## Crystals of space group Imm2 that contain sulfur: minimum optical phonon frequency, transverse speed of sound and isotopically pure lattice thermal conductivity at 300 K

Each row is one of 6 crystals of space group Imm2 that contain sulfur, and the columns give its minimum optical phonon frequency, transverse speed of sound and isotopically pure lattice thermal conductivity at 300 K as calculated with PET-OMat-S using UPET.

| crystal | min. optical phonon at Γ (cm⁻¹) | transverse speed of sound (km/s) | lattice thermal conductivity at 300 K, single isotopes (W/(m K)) |
|---|---|---|---|
| MgHg2S3 | 28.8 | 1.762 | 1.4 |
| BeHg2S3 | 25.5 | 1.939 | 1.4 |
| Ga2Se2S | 83.1 | 2.171 | 7.6 |
| In2Se2S | 56.2 | 1.630 | 2.5 |
| Cd3TeSeS | 35.4 | 1.707 | 4.3 |
| CdHg2S3 | 28.1 | 1.655 | 1.3 |

Ga2Se2S has the highest minimum optical phonon frequency, 83.1 cm⁻¹, and BeHg2S3 the lowest, 25.5 cm⁻¹. Where the minimum optical phonon frequency is higher, the isotopically pure lattice thermal conductivity at 300 K is usually higher too. An exception is In2Se2S: its minimum optical phonon frequency is higher than that of Cd3TeSeS (56.2 cm⁻¹ against 35.4 cm⁻¹), yet its isotopically pure lattice thermal conductivity at 300 K is lower (2.5 W/(m K) against 4.3 W/(m K)). The 3 crystals that contain selenium have a mean minimum optical phonon frequency of 58.2 cm⁻¹, the others one of 27.5 cm⁻¹.